### Crystals of space group Pm-3m: lattice parameter a and elastic constant C11

Calculated lattice parameter a and elastic constant C11 are given for 6 crystals of space group Pm-3m, using optB88-vdW as implemented in CP2K 2026.2.

| crystal | a (Å) | C11 (GPa) |
|---|---|---|
| LaB6 | 4.1605 | 461.3 |
| YB6 | 4.0917 | 454.4 |
| SrB6 | 4.1841 | 413.5 |
| BaB6 | 4.2808 | 373.2 |
| Ti3AuC | 4.1755 | 362.6 |
| Cd4Te3S | 6.0276 | 96.5 |

- Where the elastic constant C11 is higher, the lattice parameter a is usually smaller.
- This does not hold for LaB6 and YB6: LaB6 has the higher elastic constant C11 (461.3 GPa against 454.4 GPa), but its lattice parameter a is larger (4.1605 Å against 4.0917 Å).
- With 461.3 GPa, the elastic constant C11 of LaB6 is the highest in the set. At the other end, Cd4Te3S has 96.5 GPa.